For 13 crystals of space group Pm that contain sulfur, the table gives the formation energy, density and mean nearest-neighbour distance, all calculated in SIESTA 5.4.2 at the LDA level.

| crystal | formation energy (eV/atom) | density (g/cm³) | mean nearest-neighbour distance (Å) |
|---|---|---|---|
| SnPb3S4 | −0.667 | 7.27 | 2.8899 |
| Cd2Sn2Se3S | −0.503 | 6.49 | 2.7593 |
| GePbSeS | −0.452 | 6.66 | 2.7192 |
| WMo3Te7S | −0.236 | 8.11 | 2.6699 |
| ZrHfTe2SeS | −1.254 | 7.09 | 2.6609 |
| HfSnSe2S2 | −0.970 | 6.23 | 2.5679 |
| GeSnSe3S | −0.292 | 5.68 | 2.5677 |
| Mo4Te4SeS3 | −0.595 | 6.93 | 2.5098 |
| Pt4TeSe6S | −0.330 | 9.70 | 2.5061 |
| GeSnSeS3 | −0.410 | 4.79 | 2.4944 |
| NbW3Se5S3 | −0.809 | 8.22 | 2.4529 |
| WMo3TeS7 | −0.871 | 6.24 | 2.4225 |
| WMo3S8 | −0.957 | 5.89 | 2.3958 |

The mean nearest-neighbour distance doesn't follow the density in any obvious pattern across this table.

Keep in mind that LDA usually underestimates volumes a little. The densities are then slightly higher than measured.